## Calculated density of states near the Fermi level and Fermi velocity of crystals of two elements

We calculated the density of states near the Fermi level and Fermi velocity of 9 crystals of two elements using PBEsol as implemented in Quantum ESPRESSO, and the results are collected in the following table. Prior to these calculations, all structures were relaxed with PBE. The mean atomic mass given in the table follows from the composition alone and does not depend on the calculations.

\begin{tabular}{lrrrr}
\hline
crystal & structure & DOS within 0.2 eV of the Fermi level (states/eV per atom) & mean atomic mass (u) & mean Fermi velocity (×10⁵ m/s) \\
\hline
TiTa & R-3m & 1.5 & 114 & 4.029 \\
CoRh & R-3m & 1.4 & 81 & 3.491 \\
NiRu & P4/nmm & 1.4 & 80 & 3.343 \\
CsRb & CsCl type & 1.1 & 109 & 5.353 \\
NbMo & Cmmm & 0.6 & 94 & 7.468 \\
NbMo & CsCl type & 0.6 & 94 & 8.414 \\
Si2Sn & P6/mmm & 0.6 & 58 & 11.084 \\
NiSi & CsCl type & 0.3 & 43 & 6.726 \\
Al3Ni & R-3m & 0.3 & 35 & 6.616 \\
\hline
\end{tabular}

The density of states near the Fermi level tends to decrease as the Fermi velocity increases, so that crystals whose Fermi velocity is higher mostly show a lower density of states near the Fermi level. This trend does not hold for every pair, however. Of NbMo (CsCl type) and Al3Ni, NbMo (CsCl type) has the higher Fermi velocity (8.414 ×10⁵ m/s against 6.616 ×10⁵ m/s), yet its density of states near the Fermi level (0.6 states/eV per atom) is higher than that of Al3Ni (0.3 states/eV per atom). An additional exception appears for Si2Sn and NiSi, where the higher Fermi velocity belongs to Si2Sn (11.084 ×10⁵ m/s, as opposed to 6.726 ×10⁵ m/s) even though the density of states near the Fermi level of Si2Sn is higher (0.6 states/eV per atom compared with 0.3 states/eV per atom).